## Calculated band gap, ionisation energy and electron affinity for films that contain tellurium

The 6 films that contain tellurium in the table below are compared by their band gap, ionisation energy and electron affinity. Every entry is a calculated value, obtained with AM05 as implemented in SIESTA. All structures entered the calculations already relaxed, the relaxation having been done with PBE.

```
crystal	crystal structure	film	band gap (eV)	ionisation energy (eV)	electron affinity (eV)
Mg5TeSe3S(100)	Imm2	6.4 Å	2.098	5.125	3.03
ZnCd2Te3(11-20)	P3m1	6.8 Å	1.714	5.276	3.56
Zn4HgTeSe4(100)	Imm2	6.3 Å	1.505	5.410	3.91
K2SnTe3(001)	Cmce	4.4 Å	1.442	5.166	3.72
CdTe(10-10)	wurtzite	12.1 Å	1.321	5.312	3.99
CsVAs2Te7(100)	C2	5.3 Å	0.277	4.591	4.31
```

- Of all the entries, Mg5TeSe3S(100) shows the largest band gap and CsVAs2Te7(100) the smallest: 2.098 eV against 0.277 eV.
- Where the electron affinity is larger, the band gap is generally smaller.
- One departure from the rule concerns Zn4HgTeSe4(100) and K2SnTe3(001). Although Zn4HgTeSe4(100) has the larger electron affinity (3.91 eV, compared with 3.72 eV), its band gap of 1.505 eV is larger than the 1.442 eV of K2SnTe3(001).